The following table gathers calculated values of the defect formation energy, maximum gap near the Fermi level and maximum shift of a host atom for 13 hydrogen interstitials. All of them come from PBEsol calculations carried out in the unnamed code.

<table>
<tr><th>crystal</th><th>crystal structure</th><th>defect</th><th>defect formation energy (eV)</th><th>max. gap near the Fermi level (eV)</th><th>max. shift of a host atom (Å)</th></tr>
<tr><td>Ge3Sn3N8</td><td>C2</td><td>H interstitial, cell of 29 atoms</td><td>0.227</td><td>0.51</td><td>0.162</td></tr>
<tr><td>Sr3P2</td><td>P-3m1</td><td>H interstitial, cell of 31 atoms</td><td>0.602</td><td>0.71</td><td>0.325</td></tr>
<tr><td>Cd5HgSeS5</td><td>P31m</td><td>H interstitial, cell of 37 atoms</td><td>1.154</td><td>0.67</td><td>0.501</td></tr>
<tr><td>Al4In3As7</td><td>R3m</td><td>H interstitial, cell of 43 atoms</td><td>1.374</td><td>0.66</td><td>0.556</td></tr>
<tr><td>Al2AsP</td><td>P3m1</td><td>H interstitial, cell of 49 atoms</td><td>1.818</td><td>0.97</td><td>0.631</td></tr>
<tr><td>Sc2AlIn2N5</td><td>R3m</td><td>H interstitial, cell of 41 atoms</td><td>1.892</td><td>1.79</td><td>0.352</td></tr>
<tr><td>Al2S3</td><td>R-3c</td><td>H interstitial, cell of 41 atoms</td><td>2.016</td><td>1.98</td><td>0.175</td></tr>
<tr><td>ZnTe</td><td>zinc blende</td><td>H interstitial, cell of 33 atoms</td><td>2.047</td><td>1.37</td><td>0.997</td></tr>
<tr><td>ThCl4</td><td>I4_1/amd</td><td>H interstitial, cell of 31 atoms</td><td>2.448</td><td>3.74</td><td>0.167</td></tr>
<tr><td>K2SiF6</td><td>Fm-3m</td><td>H interstitial, cell of 37 atoms</td><td>2.522</td><td>3.87</td><td>0.006</td></tr>
<tr><td>HfO2</td><td>Pca2_1</td><td>H interstitial, cell of 25 atoms</td><td>2.626</td><td>4.21</td><td>0.136</td></tr>
<tr><td>LuScSi2O7</td><td>C2</td><td>H interstitial, cell of 34 atoms</td><td>2.684</td><td>4.82</td><td>0.628</td></tr>
<tr><td>GaBO3</td><td>R-3c</td><td>H interstitial, cell of 41 atoms</td><td>2.906</td><td>4.11</td><td>0.169</td></tr>
</table>

In this set, no crystal exceeds the H interstitial in GaBO3 in defect formation energy (2.906 eV), and none falls below the H interstitial in Ge3Sn3N8 (0.227 eV). As a rule, crystals with a higher defect formation energy also tend to have a larger maximum gap near the Fermi level, though the tendency is not strict. One exception is the H interstitial in Al4In3As7: its defect formation energy of 1.374 eV is higher than that of the H interstitial in Sr3P2 (0.602 eV), but its maximum gap near the Fermi level, 0.66 eV, is smaller than the 0.71 eV of the H interstitial in Sr3P2. A useful split is between the 3 crystals that contain oxygen and the others. The mean defect formation energy is 2.739 eV for the former and 1.610 eV for the latter. Defect energies are for neutral defects, with atoms exchanged with the pure elements.